These are my SevenNet-0 results from SevenNet 0.13.0 for 16 point defects in crystals that contain hafnium, listing the defect formation energy and maximum shift of a host atom of each.

```
crystal	crystal structure	defect	defect formation energy (eV)	max. shift of a host atom (Å)
ZrHfO4	P-4m2	Zr interstitial, −0.75% biaxial strain in the (001) plane, cell of 25 atoms	5.713	0.390
Hf2CO	R-3m	O vacancy, cell of 27 atoms	4.049	0.159
Hf4Ni4Si3Pb	P-43m	Pb-on-Ni antisite, cell of 24 atoms	4.025	0.557
Zr2Hf3N5	R-3m	Zr vacancy, cell of 29 atoms	2.665	0.096
Hf3TiC3N	R3m	N vacancy, cell of 31 atoms	3.436	0.051
MgHf2IN3	P4/mmm	N interstitial, cell of 29 atoms	1.379	0.571
Sr2ZrHfO6	C2/m	O interstitial, cell of 31 atoms	0.971	0.864
ZrHf2NbO8	Amm2	Zr-on-Hf antisite, cell of 24 atoms	0.556	0.046
Hf2SnC	P6_3/mmc	N interstitial, cell of 33 atoms	-0.212	0.447
HfO2	P2_1/c	Hf vacancy, cell of 23 atoms	5.233	0.449
HfSi	Pnma	Si vacancy, cell of 31 atoms	2.075	0.102
HfTiTe4	–	Ti vacancy, sheet, cell of 35 atoms	2.682	0.242
ZrHf2Te2S4	–	Hf vacancy, sheet, cell of 35 atoms	4.827	0.851
Hf2AlN	P6_3/mmc	N-on-Al antisite, cell of 32 atoms	0.760	0.168
ZrHfTiGeO8	I-4	Ge vacancy, cell of 59 atoms	10.929	0.193
HfNb2CN2	P-3m1	Nb-on-Hf antisite, cell of 24 atoms	2.119	0.067
```

Of all the entries, the O interstitial in Sr2ZrHfO6 comes out with the largest maximum shift of a host atom (0.864 Å), while the smallest maximum shift of a host atom belongs to the Zr-on-Hf antisite in ZrHf2NbO8 (0.046 Å). The defect formation energy tells you little about the maximum shift of a host atom in this table. I don't see a consistent pattern. The defects are neutral, and their energies refer to atoms exchanged with the pure elements.